**Computed density and minimum optical phonon frequency for crystals that contain cadmium**

The density and minimum optical phonon frequency of 12 crystals that contain cadmium are listed in the table below. All values were calculated with LDA in VASP.

| crystal | structure | density (g/cm³) | min. optical phonon at Γ (cm⁻¹) |
|---|---|---|---|
| ZrTiCd2S2O4 | I4mm | 5.3 | -170.2 |
| Cd2Si | antifluorite | 6.7 | 105.7 |
| Cd2SeS | P3m1 | 5.4 | 38.5 |
| LiCdCl3 | cubic perovskite | 2.9 | -190.7 |
| MgZn2CdO4 | Pmm2 | 5.6 | 70.1 |
| CdHgTeS | P3m1 | 6.8 | 21.2 |
| CdHgTeSe | Pmm2 | 7.1 | 25.4 |
| ZnCdHgSe3 | Imm2 | 6.7 | 27.9 |
| Cd4Te3Se | P-43m | 6.0 | 35.0 |
| CdSnO3 | C2/m | 6.9 | -92.6 |
| Cd2Sn2Se3S | R3m | 6.6 | 46.6 |
| Na2MgCd | P6_3/mmc | 3.0 | 41.8 |

The minimum optical phonon frequency and the density do not appear to be related in any systematic way here. The highest minimum optical phonon frequency in the table is found for Cd2Si (105.7 cm⁻¹), and the lowest minimum optical phonon frequency for LiCdCl3 (-190.7 cm⁻¹). By convention, imaginary phonon frequencies are reported here with a negative sign. Any such value means that the structure is not stable in this form.